Volume per atom and density of crystals of space group Pm-3m that contain boron

For 9 crystals of space group Pm-3m that contain boron, the table gives the volume per atom and density. These are calculated values, obtained with PBE in VASP 6.6.1. The mean atomic mass is fixed by the composition, so it is given here without any calculation.

| crystal | volume per atom (Å³) | mean atomic mass (u) | density (g/cm³) |
|---|---|---|---|
| B3C2 | 6.99 | 11.3 | 2.7 |
| B3N2 | 7.52 | 12.1 | 2.7 |
| Si3B4 | 10.19 | 18.2 | 3.0 |
| YB6 | 9.83 | 22.0 | 3.7 |
| Na3ZrB | 24.88 | 34.2 | 2.3 |
| Sc4BP3 | 18.00 | 35.4 | 3.3 |
| Zr2B3 | 15.07 | 43.0 | 4.7 |
| Ta3BN3 | 11.79 | 85.1 | 12.0 |
| ScPt3B | 15.40 | 128.2 | 13.8 |

Crystals with a larger volume per atom mostly have a higher mean atomic mass as well. Na3ZrB and Ta3BN3 go against this. Although Na3ZrB has the larger volume per atom of the two (24.88 Å³ and 11.79 Å³), its mean atomic mass of 34.2 u is lower than the 85.1 u of Ta3BN3. The volume per atom is largest for Na3ZrB, at 24.88 Å³, and smallest for B3C2, at 6.99 Å³.